Computed values of change in volume per atom, maximum gap near the Fermi level and distance to the site's neighbours for point defects in crystals that contain oxygen

For 15 point defects in crystals that contain oxygen, the change in volume per atom, maximum gap near the Fermi level and distance to the site's neighbours were computed at the LDA level with Quantum ESPRESSO. The results are collected in the table.

```
crystal    crystal structure                                            defect  change in volume (%)  max. gap near the Fermi level (eV)  mean distance to neighbours (Å)
ZrO2                P4_2/nmc                        Bi-doped, cell of 24 atoms                 3.091                                 2.9                           2.2999
AlGaIn2O6              P-6m2                         S-doped, cell of 40 atoms                 3.076                                 1.6                           2.1714
MgZnO2                   R3m                        Ag-doped, cell of 32 atoms                 1.793                                 0.9                           2.1493
Si2CO6                    C2                         N-doped, cell of 36 atoms                 1.786                                 2.2                           1.5397
HfSn3O8                 C2/m                         N-doped, cell of 24 atoms                 0.972                                 1.4                           2.0902
Si3SnO8                 Cmmm                                           6.25% N                 0.918                                 3.1                           1.8527
HfTi3O8                 P2/m                                           6.25% N                 0.705                                 1.7                           2.0207
SrTiO3                I4/mcm                                           4.17% N                 0.549                                 1.6                           1.9298
SnO2                  rutile    6.25% N, +3% biaxial strain in the (001) plane                 0.482                                 0.6                           2.1083
SiGeO4                  Cmmm  25% Ga, −2.25% biaxial strain in the (001) plane                 0.397                                 3.9                           1.9018
WO3                   P4/nmm                                            25% Ti                −0.063                                 1.3                           1.8990
GeO2                P4_2/mnm                        Al-doped, cell of 24 atoms                −0.245                                 2.3                           1.8805
ScIn3O6                   R3                        Mg-doped, cell of 40 atoms                −0.456                                 2.3                           2.1035
NaNbO3                   R3c                        Li-doped, cell of 40 atoms                −0.919                                 2.8                           2.2380
Ta2O5                   Cmmm                                             20% H                −8.580                                 2.1                           1.8667
```

The maximum gap near the Fermi level ranges from 0.6 eV for SnO2 with 6.25% N to 3.9 eV for SiGeO4 with 25% Ga. The values in the table give no indication of a clear link between the maximum gap near the Fermi level and the distance to the site's neighbours. Averaged over the 3 crystals that contain silicon, the maximum gap near the Fermi level is 3.1 eV. For the other crystals the average is 1.8 eV.